This table holds calculated formation energy, mean nearest-neighbour distance and density for 17 crystals of space group R-3m. The method is MACE-MPA-0, the program MACE. The mean atomic mass needs no calculation beyond the formula.

| crystal | formation energy (eV/atom) | mean nearest-neighbour distance (Å) | mean atomic mass (u) | density (g/cm³) |
|---|---|---|---|---|
| Au3Pd3Sn2 | -0.2687 | 2.786 | 143.45 | 12.98 |
| TaV | 0.2843 | 2.740 | 115.95 | 11.76 |
| HgPtO2 | -0.1917 | 2.032 | 106.92 | 11.43 |
| InNi | 0.0994 | 2.680 | 86.76 | 8.65 |
| HgSn3Se4 | -0.3586 | 2.959 | 109.08 | 6.78 |
| Zn4CdTe4Se | -0.2538 | 2.848 | 96.33 | 6.69 |
| Nb2CoNiSi2 | -0.1384 | 2.421 | 59.93 | 6.53 |
| ScInN2 | -0.8182 | 2.284 | 46.95 | 6.40 |
| ZrTiN2 | -1.7079 | 2.188 | 41.78 | 6.37 |
| Cd5Se2S3 | -0.4946 | 2.792 | 81.62 | 6.17 |
| Mg3Cd2O5 | -2.1141 | 2.194 | 37.77 | 5.61 |
| Zn6Sb3As | 0.1241 | 2.631 | 83.25 | 5.55 |
| BaSnTe2 | -1.0020 | 3.327 | 127.81 | 5.52 |
| BaPd4O8 | -0.9269 | 2.131 | 53.15 | 5.44 |
| Co4NiSi10 | -0.4720 | 2.313 | 38.35 | 4.89 |
| Al3Cu | -0.0624 | 2.654 | 36.12 | 3.98 |
| Mg6ZnO7 | -2.6338 | 2.126 | 23.09 | 3.94 |

At 12.98 g/cm³, the density of Au3Pd3Sn2 is the highest in the table. At 3.94 g/cm³, that of Mg6ZnO7 is the lowest. A higher density tends to go with a higher mean atomic mass.

Exceptions exist. For Nb2CoNiSi2, the density is 6.53 g/cm³ and the mean atomic mass 59.93 u, for BaSnTe2 they are 5.52 g/cm³ and 127.81 u, so the density of Nb2CoNiSi2 is higher while its mean atomic mass is lower. The lower density of BaSnTe2 compared with Nb2CoNiSi2 comes from its volume per atom, 38.417 Å³ against 15.247 Å³. This more than offsets its heavier atoms. Similar density does not mean similar mean atomic mass: Mg3Cd2O5 and BaSnTe2 have 5.61 g/cm³ and 5.52 g/cm³, but 37.77 u and 127.81 u.